Here are lattice parameter a and density of states near the Fermi level for 7 crystals of the CsCl type that contain cadmium. The calculations used r2SCAN+rVV10 and were carried out in VASP 6.6.1.

| crystal | a (Å) | DOS within 0.2 eV of the Fermi level (states/eV per atom) |
|---|---|---|
| MgCd | 3.4513 | 0.31 |
| CdCu | 3.1438 | 0.25 |
| CdAg | 3.3274 | 0.24 |
| CdAu | 3.3425 | 0.23 |
| LaCd | 3.9119 | 1.30 |
| ScCd | 3.5115 | 0.85 |
| YCd | 3.7204 | 0.85 |

Where the lattice parameter a is larger, the density of states near the Fermi level is usually higher too. CdAu and CdCu run against this tendency. The lattice parameter a of CdAu is larger, at 3.3425 Å against 3.1438 Å. Yet its density of states near the Fermi level is lower, at 0.23 states/eV per atom against 0.25 states/eV per atom. The series CdCu 3.1438 Å, CdAg 3.3274 Å, CdAu 3.3425 Å replaces one element by the next one down its group. Each step raises the lattice parameter a. The lattice parameter a ranges from 3.1438 Å for CdCu to 3.9119 Å for LaCd.